Computed shear modulus, elastic constant C11 and lattice parameter a for a set of crystals of the Cu3Au type

Listed below are 12 crystals of the Cu3Au type together with their shear modulus, elastic constant C11 and lattice parameter a, as calculated with PET-OMAD-S in UPET.

\begin{tabular}{lrrr}
\hline
crystal & shear modulus (GPa) & C11 (GPa) & a (Å) \\
\hline
Ag3Bi & 23.1 & 109.20 & 4.28 \\
AlAu3 & 9.8 & 159.96 & 4.04 \\
ZrPt3 & 105.9 & 331.76 & 3.99 \\
CdPt3 & 57.2 & 241.46 & 3.98 \\
AgPt3 & 64.8 & 273.24 & 3.94 \\
Li3As & 12.1 & 53.52 & 3.89 \\
TiZn3 & 49.0 & 126.34 & 3.85 \\
NbRh3 & 145.6 & 390.51 & 3.84 \\
NiMo3 & 61.1 & 276.41 & 3.83 \\
LiPt3 & 101.7 & 299.72 & 3.82 \\
PtRu3 & 201.5 & 540.04 & 3.80 \\
V3Cu & 21.7 & 184.04 & 3.69 \\
\hline
\end{tabular}

The elastic constant C11 and the shear modulus broadly go together: where the elastic constant C11 is higher, the shear modulus is usually higher as well. A counterexample is provided by AlAu3 and Ag3Bi. With an elastic constant C11 of 159.96 GPa, AlAu3 lies above Ag3Bi at 109.20 GPa, but its shear modulus, at 9.8 GPa, is lower than the 23.1 GPa found for Ag3Bi.